**Computed maximum atomic spin moment and maximum shift of a host atom of point defects in crystals that contain chromium**

The table lists maximum atomic spin moment and maximum shift of a host atom for 10 point defects in crystals that contain chromium. I calculated every value with PBEsol, running VASP.

| crystal | crystal structure | defect | max. spin moment of an atom (μB) | max. shift of a host atom (Å) |
|---|---|---|---|---|
| Cr3Si | Pm-3n | Cr vacancy, cell of 31 atoms | 0.029 | 0.074 |
| Cr3Pt | Pm-3n | Pt vacancy, cell of 31 atoms | 0.216 | 0.154 |
| CrSi2 | P6_222 | Cr-on-Si antisite, cell of 27 atoms | 1.859 | 0.061 |
| Cr2O3 | R-3c | Cr vacancy, cell of 39 atoms | 2.588 | 0.129 |
| NaCrO2 | R-3m | Na vacancy, cell of 27 atoms | 2.774 | 0.089 |
| CrF3 | R-3c | F interstitial, cell of 33 atoms | 2.822 | 0.486 |
| Cr2FeS4 | spinel | S vacancy, cell of 27 atoms | 2.843 | 0.172 |
| CrBO3 | R-3c | Cr-on-B antisite, cell of 40 atoms | 2.856 | 0.227 |
| CrCuS2 | R3m | S vacancy (6-fold site), cell of 27 atoms | 2.868 | 0.549 |
| CrAuS2 | R-3m | Cr-on-Au antisite, cell of 32 atoms | 3.833 | 0.171 |

Broadly speaking, a crystal with a larger maximum shift of a host atom also has a larger maximum atomic spin moment, but the pattern is not strict. Compare the F interstitial in CrF3 with the Cr-on-Au antisite in CrAuS2. The maximum shift of a host atom of the F interstitial in CrF3 is larger (0.486 Å against 0.171 Å), and still its maximum atomic spin moment of 2.822 μB is smaller than that of the Cr-on-Au antisite in CrAuS2, which is 3.833 μB.

Likewise, the Pt vacancy in Cr3Pt has a larger maximum shift of a host atom than the Na vacancy in NaCrO2, 0.154 Å against 0.089 Å, but a smaller maximum atomic spin moment, 0.216 μB against 2.774 μB. Of all the crystals here, the S vacancy in CrCuS2 has the largest maximum shift of a host atom (0.549 Å) and the Cr-on-Si antisite in CrSi2 the smallest (0.061 Å).